## Crystals of space group P4/mmm, with density, elastic constant C33 and volume per atom

Here are 8 crystals of space group P4/mmm. The density, elastic constant C33 and volume per atom in each row come from PET-MAD-S 1.6 calculations run in UPET.

```
crystal     density (g/cm³)  C33 (GPa)  volume per atom (Å³)
TaMoC2                11.64        627                 10.74
YSc2N3                 4.88        361                 12.53
Ti3Cu2W                8.47        150                 14.85
Sn2SN                  6.16        149                 19.12
NaCuI2                 5.13         51                 27.55
Rb2CdPbBr6             4.28         48                 37.66
Cs2CuBiCl6             4.18         40                 29.87
Rb2AgBiCl6             3.63         32                 32.02
```

Crystals with a larger volume per atom mostly have a lower elastic constant C33. Rb2CdPbBr6 and Cs2CuBiCl6 go against this. Rb2CdPbBr6 has the larger volume per atom, 37.66 Å³ to 29.87 Å³, while its elastic constant C33 of 48 GPa is higher than the 40 GPa of Cs2CuBiCl6. The elastic constant C33 ranges from 32 GPa for Rb2AgBiCl6 up to 627 GPa for TaMoC2.